Table of density of states near the Fermi level and net spin moment per atom for films with (010) faces

In SIESTA, we ran WC calculations on 8 films with (010) faces. The table holds the resulting density of states near the Fermi level and net spin moment per atom. For the structure relaxation, PBE was used, which is not the method behind the values shown here.

```
crystal,crystal structure,film,DOS within 0.2 eV of the Fermi level (states/eV per atom),net moment per atom (μB)
Fe3Pd(010),Cmmm,6.3 Å,0.915,2.194
FeCo2Pt3(010),C2/m,3.8 Å,1.234,1.448
CoNi3Pd2(010),Amm2,3.7 Å,1.570,0.844
Mn2Fe3B5(010),–,"7 Å, Mn at the surface",0.710,0.839
FeB(010),–,"7 Å, Fe at the surface",0.965,0.702
VWO4(010),Cmmm,3.4 Å,0.700,0.431
TiCrO4(010),Cmmm,13.0 Å,0.293,0.333
TiRuO4(010),Cmmm,13.3 Å,0.587,0.159
```

As a tendency, a crystal with a higher density of states near the Fermi level also has a larger net spin moment per atom. Not every pair fits. Take CoNi3Pd2(010) (density of states near the Fermi level 1.570 states/eV per atom, net spin moment per atom 0.844 μB) and Fe3Pd(010) (density of states near the Fermi level 0.915 states/eV per atom, net spin moment per atom 2.194 μB): CoNi3Pd2(010) has the higher density of states near the Fermi level, yet its net spin moment per atom is smaller. On average, the density of states near the Fermi level is 0.527 states/eV per atom for the 3 crystals that contain oxygen. For the remaining crystals it is 1.079 states/eV per atom.